# Calculated density and lattice parameter a of crystals with the half-Heusler structure that contain tin

The table lists the density and lattice parameter a of 13 crystals with the half-Heusler structure that contain tin, calculated with SevenNet-0 in SevenNet. Mean atomic masses come directly from the formulas, not from the calculations.

```
crystal  density (g/cm³)  mean atomic mass (u)   a (Å)
HfPdSn              9.48                 134.5  6.5645
MnPtSn             10.17                 122.9  6.2225
LuCdSn              8.35                 135.4  6.8608
LuAuSn             11.04                 163.5  6.6585
HfAgSn              8.86                 135.0  6.7219
ErCuSn              8.67                 116.5  6.4454
TiNiSn              7.11                  75.1  5.9475
ZrNiSn              7.63                  89.5  6.1613
ErAgSn              8.60                 131.3  6.7252
HfPtSn             11.69                 164.1  6.5400
ErAuSn             10.62                 161.0  6.7091
ErHgSn              9.92                 162.2  6.8820
LiMgSn              3.75                  50.0  6.4309
```

At the two ends of the lattice parameter a range are ErHgSn, with 6.8820 Å, and TiNiSn, with 5.9475 Å. Sorting by lattice parameter a roughly sorts by mean atomic mass too: a larger lattice parameter a mostly goes with a higher mean atomic mass. ErAgSn goes against this tendency. Its lattice parameter a is larger than that of HfPtSn (6.7252 Å against 6.5400 Å), yet its mean atomic mass is lower (131.3 u against 164.1 u). LuCdSn and LuAuSn form a further exception. LuCdSn's lattice parameter a is larger, at 6.8608 Å against 6.6585 Å, and still its mean atomic mass is lower: 135.4 u against 163.5 u for LuAuSn. Replacing the element by the next one down its group changes the lattice parameter a in both directions: ErCuSn 6.4454 Å, ErAgSn 6.7252 Å, ErAuSn 6.7091 Å.